This table collects 14 crystals of space group Cm that contain nitrogen together with their band gaps. The values come from calculations with rev-vdW-DF2, run in Quantum ESPRESSO. Unlike the other columns, the mean atomic mass is not calculated from the crystal structure but from the formula alone.

| crystal | mean atomic mass (u) | band gap (eV) |
|---|---|---|
| B5SbN6 | 22 | 2.78 |
| AlB4N5 | 14 | 1.97 |
| Al3B3PN5 | 18 | 1.11 |
| AlB3P2N2 | 19 | 0.83 |
| AlB5P2N4 | 17 | 0.58 |
| AlB4PN4 | 16 | 0.54 |
| GaB3P2N2 | 24 | 0.46 |
| Al2B3PN4 | 17 | 0.36 |
| InB5Sb2N4 | 39 | 0.00 |
| Al2B4SbN5 | 24 | 0.00 |
| Al2B4AsN5 | 20 | 0.00 |
| Al3B3SbN5 | 25 | 0.00 |
| InB5P2N4 | 24 | 0.00 |
| InBN2 | 38 | 0.00 |

- There is a tendency here: a higher mean atomic mass usually goes along with a smaller band gap.
- B5SbN6 and AlB4PN4 go against this. With 22 u, B5SbN6 has the higher mean atomic mass (for AlB4PN4 it is 16 u), but the band gap of B5SbN6, 2.78 eV, is larger than that of AlB4PN4, 0.54 eV.
- We find the same kind of exception for GaB3P2N2 and Al2B4AsN5. With 24 u, GaB3P2N2 has the higher mean atomic mass, while Al2B4AsN5 has 20 u. The band gap of GaB3P2N2, however, is larger: 0.46 eV against 0.00 eV for Al2B4AsN5.